Band gap, volume per atom and lattice parameter c in a set of crystals of space group P2_1 that contain sulfur

Here we look at 6 crystals of space group P2_1 that contain sulfur. Their band gap, volume per atom and lattice parameter c were calculated with PBE in GPAW 26.7.0 and are given in the table.

| crystal | band gap (eV) | volume per atom (Å³) | c (Å) |
|---|---|---|---|
| Hf2S3O | 1.3 | 19.14 | 6.601 |
| CoAuAs2S2 | 0.0 | 17.37 | 5.975 |
| ZrTiS4 | 0.4 | 19.44 | 6.314 |
| SiGeS4 | 1.8 | 25.44 | 5.956 |
| Ni2TeCS2 | 0.0 | 15.80 | 6.001 |
| KAgGeS3 | 1.7 | 26.65 | 7.628 |

The volume per atom and the band gap mostly rise together here. The tendency does not hold everywhere. Compare ZrTiS4 and Hf2S3O: the volume per atom is 19.44 Å³ for ZrTiS4 and 19.14 Å³ for Hf2S3O, while the band gap is 0.4 eV for ZrTiS4 and 1.3 eV for Hf2S3O, so the band gap of ZrTiS4 is smaller. A similar volume per atom does not mean a similar band gap: Hf2S3O has 19.14 Å³ and ZrTiS4 has 19.44 Å³, but their band gaps are 1.3 eV and 0.4 eV.